## Calculated degree of spin polarisation near the Fermi level and net spin moment per atom of crystals of four elements

This table contains calculated values of degree of spin polarisation near the Fermi level and net spin moment per atom for 15 crystals of four elements. All calculations were done in FLEUR using LDA (VWN). The geometries were taken from earlier relaxations with PBE.

| crystal | degree of spin polarisation (%) | net moment per atom (μB) |
|---|---|---|
| NbCrSiC (P4/mmm) | 9.86 | 0.4 |
| ZrRuPb2O6 (C2/m) | 71.67 | 0.2 |
| TiTaCoRu (P4mm) | 2.63 | 0.2 |
| FeRuBi2O6 (C2/m) | 33.27 | 0.5 |
| Ba2NbRuO6 (P4/mmm) | 7.88 | 0.1 |
| CaTiBePb2 (P4/nmm) | 16.83 | 0.2 |
| FeNi3Pd3Pt (P-4m2) | 63.87 | 0.8 |
| TiAlCoMo (F-43m) | 6.40 | 0.6 |
| CoRuSiGe (P4mm) | 11.29 | 0.1 |
| TiNbCoRu (P4mm) | 2.05 | 0.3 |
| GdNiRuSi2 (I-4m2) | 1.19 | 1.4 |
| FeRuSb2O6 (C2/m) | 30.72 | 0.4 |
| FeNiPtRe (Pmmm) | 5.36 | 0.5 |
| LaPrAl2Si2 (Imm2) | 87.01 | 0.4 |
| TiCoRuW (P4mm) | 4.39 | 0.1 |

- The degree of spin polarisation near the Fermi level ranges from 1.19 % for GdNiRuSi2 to 87.01 % for LaPrAl2Si2.
- No clear relation between the degree of spin polarisation near the Fermi level and the net spin moment per atom can be seen in this table.
- Averaged over the 5 crystals that contain cobalt, the degree of spin polarisation near the Fermi level is 5.35 %, compared with 32.77 % for the remaining crystals.